Change in volume per atom and distance to the site's neighbours for a set of bismuth-doped crystals

For 9 bismuth-doped crystals, the table gives change in volume per atom and distance to the site's neighbours as calculated with rev-vdW-DF2 in VASP 6.6.1.

| crystal | crystal structure | defect | change in volume (%) | mean distance to neighbours (Å) |
|---|---|---|---|---|
| NbWTeS3 | P3m1 | Bi-doped, +0.8% biaxial strain in the (0001) plane, cell of 24 atoms | 0.2 | 2.9608 |
| AlGe2SbTe5 | P3m1 | Bi-doped, cell of 36 atoms | -0.7 | 2.9650 |
| PtSnSe2S2 | P3m1 | Bi-doped, cell of 24 atoms | 1.6 | 3.0703 |
| NbWSe2S2 | P3m1 | Bi-doped, cell of 24 atoms | 5.4 | 2.7350 |
| Mo2TeSe2S | P3m1 | Bi-doped, cell of 24 atoms | 0.3 | 2.9054 |
| Mo2Te3Se | P3m1 | Bi-doped, −2.25% biaxial strain in the (0001) plane, cell of 24 atoms | 6.1 | 3.1083 |
| SnO | P4/nmm | Bi-doped, cell of 32 atoms | -2.0 | 2.2635 |
| CuSn3O4 | P4mm | Bi-doped, cell of 32 atoms | 5.6 | 2.2384 |
| Ge2Sn2Te3Se | Pm | Bi-doped, cell of 32 atoms | -0.7 | 3.2672 |

- Bi-doped Ge2Sn2Te3Se has the largest distance to the site's neighbours, 3.2672 Å, and Bi-doped CuSn3O4 the smallest, 2.2384 Å.
- The change in volume per atom does not follow the distance to the site's neighbours in any clear way here.
- The distance to the site's neighbours hardly differs between Bi-doped SnO (2.2635 Å) and Bi-doped CuSn3O4 (2.2384 Å), while the change in volume per atom does (-2.0 % against 5.6 %).
- Averaged over the 5 crystals that contain tellurium, the distance to the site's neighbours is 3.0413 Å, against 2.5768 Å for the others.